Mean nearest-neighbour distance and density in crystals that contain silicon

Calculations with PBE in VASP gave the mean nearest-neighbour distance and density of 12 crystals that contain silicon. The table shows the results. The column for mean atomic mass does not come from the calculations. It is taken from the formula.

```
crystal,structure,mean atomic mass (u),mean nearest-neighbour distance (Å),density (g/cm³)
Hf3TaSi8,C222,78,2.61,8.268
NbSi,rock salt,60,2.57,5.898
Ti2Si3Ge,C2,42,2.57,4.772
SmPtSi3,I4mm,86,2.56,7.914
HfTi2V2Si3,Pm,58,2.54,6.379
PdSi,Pnma,67,2.46,7.424
PtIrSiGe,Pmn2_1,122,2.46,12.992
TiNiPdPtSi4,Pm,65,2.43,7.305
Si9Ge5,R3m,44,2.40,3.399
Ni2PtRuSi2Ge2,Pm,77,2.38,8.998
Cd3SiO5,P4/nmm,49,1.92,6.079
TiSi2SnO8,Immm,29,1.85,4.956
```

Crystals with a higher mean atomic mass mostly have a higher density as well. SmPtSi3 and Ni2PtRuSi2Ge2 break the pattern. The mean atomic mass is 86 u for SmPtSi3 and 77 u for Ni2PtRuSi2Ge2. The density is 7.914 g/cm³ for SmPtSi3 and 8.998 g/cm³ for Ni2PtRuSi2Ge2, so that of SmPtSi3 is lower.

More room per atom explains why SmPtSi3 is less dense than Ni2PtRuSi2Ge2. The volume per atom is 18.03 Å³ for SmPtSi3 and 14.19 Å³ for Ni2PtRuSi2Ge2. This outweighs the heavier atoms of SmPtSi3. Si9Ge5 likewise goes against the tendency when set beside TiSi2SnO8. Its mean atomic mass of 44 u exceeds the 29 u of TiSi2SnO8. However, the density of Si9Ge5 is lower: 3.399 g/cm³, against 4.956 g/cm³ for TiSi2SnO8. The volume per atom of Si9Ge5 is 21.49 Å³, against 9.79 Å³ for TiSi2SnO8. This explains why Si9Ge5 is the less dense of the two, even with its heavier atoms. The mean density is 9.302 g/cm³ for the 4 crystals that contain platinum. It is 5.897 g/cm³ for the remaining ones. The density is highest for PtIrSiGe, at 12.992 g/cm³. It is lowest for Si9Ge5, at 3.399 g/cm³.